## Calculated density of states near the Fermi level and work function of films with (10-11) faces

This table holds calculated density of states near the Fermi level and work function for 7 films with (10-11) faces. The method is PBEsol, and the program is SIESTA. All crystal structures had first been relaxed with r2SCAN.

```
crystal          crystal structure    film  DOS within 0.2 eV of the Fermi level (states/eV per atom)  work function (eV)
Ag2Pd7(10-11)                P-31m  10.6 Å                                                       1.53               4.779
AlGa8Ni6(10-11)                R-3  11.1 Å                                                       0.43               4.442
NbB2(10-11)                 P6/mmm  16.6 Å                                                       0.28               4.355
AlAg4(10-11)                  R-3m   7.5 Å                                                       0.23               4.180
Ta6V7(10-11)                  R-3m  12.8 Å                                                       1.15               3.648
Ti(10-11)                      hcp  11.0 Å                                                       1.69               3.359
LaAu2(10-11)                P6/mmm  10.8 Å                                                       0.75               2.966
```

Work function and density of states near the Fermi level are not clearly related in these data. The highest density of states near the Fermi level belongs to Ti(10-11) (1.69 states/eV per atom), the lowest to AlAg4(10-11) (0.23 states/eV per atom).